### Calculated values: net spin moment per atom and degree of spin polarisation near the Fermi level of crystals of three elements

This table covers 9 crystals of three elements. For each it gives net spin moment per atom and degree of spin polarisation near the Fermi level, as calculated with SCAN using VASP. The geometries come from an earlier relaxation with PBEsol.

```
crystal           net moment per atom (μB)  degree of spin polarisation (%)
Mn2NCl (P-4m2)                         1.6                             12.2
Fe2PtRu (P4/mmm)                       2.0                             20.6
AlCoCu2 (P4mm)                         0.2                             29.6
Cr3CN2 (Immm)                          1.2                             62.9
FeNi6Pt (Pmm2)                         1.0                             68.8
TiNbO4 (I-4m2)                         0.1                             72.6
TiNbO4 (P-4m2)                         0.2                             98.1
TiVO4 (I-4m2)                          0.2                             99.9
TiAlO3 (R-3)                           0.2                            100.0
```

Fe2PtRu has the largest net spin moment per atom in the table, 2.0 μB. TiNbO4 (I-4m2) has the smallest net spin moment per atom, 0.1 μB. The net spin moment per atom and the degree of spin polarisation near the Fermi level tend to run opposite. A larger net spin moment per atom usually comes with a lower degree of spin polarisation near the Fermi level.

Not every pair fits. For TiAlO3 the net spin moment per atom is 0.2 μB, for TiNbO4 (I-4m2) it is 0.1 μB, so TiAlO3 has the larger net spin moment per atom. Its degree of spin polarisation near the Fermi level, 100.0 %, is still higher than that of TiNbO4 (I-4m2), 72.6 %. Averaged over the 4 crystals that contain oxygen, the net spin moment per atom is 0.2 μB. For the others it is 1.2 μB.